Point defects in crystals that contain nitrogen: maximum gap near the Fermi level and distance to the site's neighbours

Here we have 10 point defects in crystals that contain nitrogen, and the table gives their maximum gap near the Fermi level and distance to the site's neighbours as we calculate them with r2SCANh in the unnamed plane-wave code.

\begin{tabular}{lrrrr}
\hline
crystal & crystal structure & defect & max. gap near the Fermi level (eV) & mean distance to neighbours (Å) \\
\hline
AgBC4N4 & P-43m & P-doped, cell of 40 atoms & 4.719 & 1.53 \\
Ca2NiN2 & I4/mmm & O-doped, cell of 30 atoms & 1.495 & 1.86 \\
Al6C3N2 & R-3m & Ga-doped, cell of 44 atoms & 0.383 & 1.93 \\
Si2N2O & Cmc2\_1 & W-doped, cell of 60 atoms & 2.647 & 1.94 \\
Zn2PN3 & Cmc2\_1 & 25\% Sb & 3.041 & 1.95 \\
Si3N4 & P6\_3/m & 4.17\% Nb & 2.056 & 1.97 \\
TaNO & C2/m & Pb-doped, cell of 48 atoms & 1.561 & 2.26 \\
ScN & rock salt & Y-doped, cell of 54 atoms & 0.919 & 2.32 \\
InN & wurtzite & Na-doped, cell of 48 atoms & 0.423 & 2.35 \\
AlN & wurtzite & Cl-doped, cell of 72 atoms & 4.938 & 2.38 \\
\hline
\end{tabular}

If we scan the distance to the site's neighbours column, Cl-doped AlN comes out on top and P-doped AgBC4N4 ends up at the bottom. If we plot distance to the site's neighbours against maximum gap near the Fermi level for these crystals, we get no clear pattern.